This table lists the band gap, formation energy and volume per atom of 12 crystals of space group Pm that contain sulfur. The values were calculated with PBEsol in Quantum ESPRESSO 7.5.

| crystal | band gap (eV) | formation energy (eV/atom) | volume per atom (Å³) |
|---|---|---|---|
| Cd2Hg2Te3S | 0.000 | -0.2517 | 32.016 |
| In4TeSeS2 | 0.415 | -0.4237 | 25.895 |
| Ga4TeSeS2 | 1.146 | -0.4422 | 25.603 |
| TaVS5 | 0.000 | -0.5703 | 19.961 |
| Al4TeSeS2 | 1.547 | -0.5844 | 25.845 |
| Zn5HgS6 | 1.260 | -0.7027 | 20.104 |
| Nb2AlCoS2 | 0.000 | -0.7365 | 14.793 |
| Al2GaInS6 | 1.407 | -0.8021 | 22.733 |
| Li4Cd2GeSnS8 | 2.077 | -0.8705 | 21.531 |
| TiNbV2S8 | 0.000 | -0.8954 | 18.051 |
| ZnHgSeSO8 | 1.753 | -1.0200 | 12.504 |
| Ba3PbS4O12 | 4.175 | -2.0408 | 15.759 |

The largest volume per atom in the table belongs to Cd2Hg2Te3S (32.016 Å³). The smallest volume per atom belongs to ZnHgSeSO8 (12.504 Å³). Most crystals with a larger volume per atom also show a higher formation energy. This does not have to hold for every pair. Comparing Al2GaInS6 and TaVS5 shows an exception. The volume per atom is larger for Al2GaInS6 (22.733 Å³) than for TaVS5 (19.961 Å³). The formation energy, however, is lower for Al2GaInS6 (-0.8021 eV/atom) than for TaVS5 (-0.5703 eV/atom). I split the table into two groups. The 4 crystals that contain tellurium have a mean volume per atom of 27.340 Å³. For the rest, the mean is 18.180 Å³. In the series Al4TeSeS2 25.845 Å³, Ga4TeSeS2 25.603 Å³, In4TeSeS2 25.895 Å³, one element is replaced by the next one down its group. The volume per atom rises at some steps and falls at others.